## Calculated values of formation energy, density and mean nearest-neighbour distance for crystals of space group Pmmn that contain germanium

For 8 crystals of space group Pmmn that contain germanium, the formation energy, density and mean nearest-neighbour distance were calculated with MACE-MPA-0, using MACE 0.3.16. The results are collected in the following table.

| crystal | formation energy (eV/atom) | density (g/cm³) | mean nearest-neighbour distance (Å) |
|---|---|---|---|
| SiGe2SnO8 | -1.979 | 5.8 | 1.8642 |
| ZrTiGe2 | -0.524 | 6.7 | 2.6774 |
| TiNi2Ge | -0.509 | 7.8 | 2.5084 |
| Ni3Si2Ge | -0.352 | 7.0 | 2.3668 |
| TiTaSiGe | -0.332 | 8.6 | 2.5857 |
| Cs3AuGe4 | -0.285 | 4.9 | 3.0155 |
| Cs3AgGe4 | -0.204 | 4.3 | 3.0301 |
| Cs3CuGe4 | -0.197 | 4.3 | 2.9619 |

The values of the mean nearest-neighbour distance spanned the range between SiGe2SnO8, with 1.8642 Å, and Cs3AgGe4, with 3.0301 Å. In most cases, a crystal with a larger mean nearest-neighbour distance than another also had a higher formation energy. An exception was found in ZrTiGe2 and Ni3Si2Ge. Although the mean nearest-neighbour distance was larger for ZrTiGe2 (2.6774 Å) than for Ni3Si2Ge (2.3668 Å), the formation energy of ZrTiGe2 was lower: -0.524 eV/atom against -0.352 eV/atom.